Films with (110) faces compared by surface energy, mean nearest-neighbour distance, work function and density of states near the Fermi level

Take 8 films with (110) faces. Their surface energy, mean nearest-neighbour distance, work function and density of states near the Fermi level, as listed below, were obtained from vdW-DF-cx calculations in SIESTA 5.4.2.

```
crystal      crystal structure    film  surface energy (J/m²)  mean nearest-neighbour distance (Å)  work function (eV)  DOS within 0.2 eV of the Fermi level (states/eV per atom)
MnNi(110)            CsCl type   8.3 Å                   2.46                                 2.44                 4.4                                                      0.620
NiPt(110)               P4/mmm  13.3 Å                   2.80                                 2.59                 5.1                                                      1.617
YBi(110)             rock salt   8.8 Å                   1.18                                 3.08                 3.6                                                      0.296
Co3Ni(110)              P4/mmm   6.9 Å                   3.31                                 2.39                 4.4                                                      1.260
V2MnCo(110)             P4/mmm   6.1 Å                   3.09                                 2.39                 4.4                                                      0.849
Al(110)                    fcc  14.2 Å                   1.28                                 2.83                 3.9                                                      0.430
PtRu(110)               P4/mmm   5.7 Å                   3.07                                 2.66                 5.1                                                      1.388
HfRu(110)            CsCl type  11.3 Å                   2.82                                 2.73                 4.1                                                      0.597
```

Put the mean nearest-neighbour distance next to the surface energy. Where the mean nearest-neighbour distance is larger, the surface energy is mostly lower. Not every pair follows this. For PtRu(110), the mean nearest-neighbour distance is 2.66 Å, above the 2.44 Å of MnNi(110). But the surface energy of PtRu(110) is 3.07 J/m², which is higher than the 2.46 J/m² of MnNi(110).